Results for films with (001) faces: ionisation energy and minimum direct gap

For 9 films with (001) faces, the table shows the ionisation energy and minimum direct gap. These were obtained from PBE calculations in GPAW. Before these calculations, the structures were relaxed with PBEsol.

| crystal | crystal structure | film | ionisation energy (eV) | minimum direct gap (eV) |
|---|---|---|---|---|
| BaLa2HfO6(001) | – | 9 Å, La at the surface | 4.0 | 3.066 |
| Si(001) | diamond | 12.2 Å, H-capped | 4.9 | 1.159 |
| GaN(001) | rock salt | 8.4 Å | 4.7 | 1.903 |
| GaInO3(001) | C2/m | 11.8 Å | 6.5 | 0.596 |
| BaO(001) | rock salt | 14.0 Å | 3.1 | 2.152 |
| YGaO3(001) | C2/m | 18.1 Å | 6.6 | 1.731 |
| PbSe(001) | rock salt | 18.3 Å | 4.3 | 0.788 |
| PbTe(001) | rock salt | 12.9 Å | 4.5 | 1.024 |
| SiGeO4(001) | P2_1 | 21.1 Å | 8.1 | 2.931 |

Of all crystals in the table, BaLa2HfO6(001) has the largest minimum direct gap, at 3.066 eV. The smallest minimum direct gap belongs to GaInO3(001), at 0.596 eV. No clear link between the ionisation energy and the minimum direct gap can be seen here. GaInO3(001) and YGaO3(001) have nearly the same ionisation energy, 6.5 eV and 6.6 eV. Their minimum direct gap differs clearly, 0.596 eV against 1.731 eV. The minimum direct gap averages 2.095 eV over the 5 crystals that contain oxygen. Over the rest it averages 1.219 eV.